## Computed minimum optical phonon frequency, density, formation energy and volume per atom of crystals of four elements

Here is a table of 12 crystals of four elements with their minimum optical phonon frequency, density, formation energy and volume per atom, all calculated with SevenNet-l3i5 in SevenNet 0.13.0.

```
crystal     structure  min. optical phonon at Γ (cm⁻¹)  density (g/cm³)  formation energy (eV/atom)  volume per atom (Å³)
LiTa2AuO6          R3                               49             9.17                      -2.188                  12.0
SrCaRu2O6       I-42m                             -121             5.81                      -1.757                  12.2
Ga2CdGeN4         I-4                              138             6.25                      -0.195                  12.6
Ta2Mo2CN        I-4m2                               97            12.29                      -0.422                  13.1
BaSc2ZrO6       I-42m                             -234             5.18                      -3.162                  13.3
Sr2NbSnO6        C2/m                               76             5.79                      -2.458                  13.9
KScZr2O6       P4/mmm                             -297             4.29                      -2.783                  14.0
HfNbPb2O6        P4mm                              -62             9.11                      -2.222                  14.3
BaSr2Hf3O9      P-3m1                              -97             7.62                      -3.371                  14.4
CdFeCoPb         P4mm                               76            10.62                       0.463                  17.0
V2PtP2Br2        C2/m                               70             6.28                      -0.624                  19.6
AlGaIn2Se6         R3                               36             5.49                      -0.500                  24.2
```

- The minimum optical phonon frequency and the formation energy broadly move together here. A higher minimum optical phonon frequency usually means a higher formation energy, though not in every case.
- The trend does not hold everywhere. Sr2NbSnO6 has a higher minimum optical phonon frequency than AlGaIn2Se6 (76 cm⁻¹ vs. 36 cm⁻¹), and still its formation energy (-2.458 eV/atom) is lower than that of AlGaIn2Se6 (-0.500 eV/atom).
- Of all the entries, Ga2CdGeN4 comes out with the highest minimum optical phonon frequency (138 cm⁻¹) and KScZr2O6 with the lowest (-297 cm⁻¹).

If you see a negative number among the phonon frequencies, read it as an imaginary frequency. That tells you the structure is not stable as it stands.